For 6 crystals of space group Fdd2 that contain germanium, the density, lattice parameter b and lattice parameter c were calculated with r2SCAN, using VASP 6.6.1, and are listed in the table.

\begin{tabular}{lrrr}
\hline
crystal & density (g/cm³) & b (Å) & c (Å) \\
\hline
WSiGe & 11.07 & 9.062 & 8.0832 \\
HfSiGe & 9.23 & 8.965 & 8.7537 \\
MoSiGe & 7.65 & 8.775 & 8.2921 \\
TaSiGe & 10.09 & 8.671 & 8.7881 \\
TiSiGe & 5.52 & 8.642 & 8.4238 \\
VSiGe & 6.22 & 8.490 & 8.2234 \\
\hline
\end{tabular}

On the whole, the lattice parameter b and the density rise together: a larger lattice parameter b mostly goes with a higher density. One exception is HfSiGe. Its lattice parameter b of 8.965 Å is larger than the 8.671 Å of TaSiGe, but its density, 9.23 g/cm³, is lower than that of TaSiGe, 10.09 g/cm³. At 11.07 g/cm³, the density of WSiGe is the highest in the set. At the other end is TiSiGe, with 5.52 g/cm³.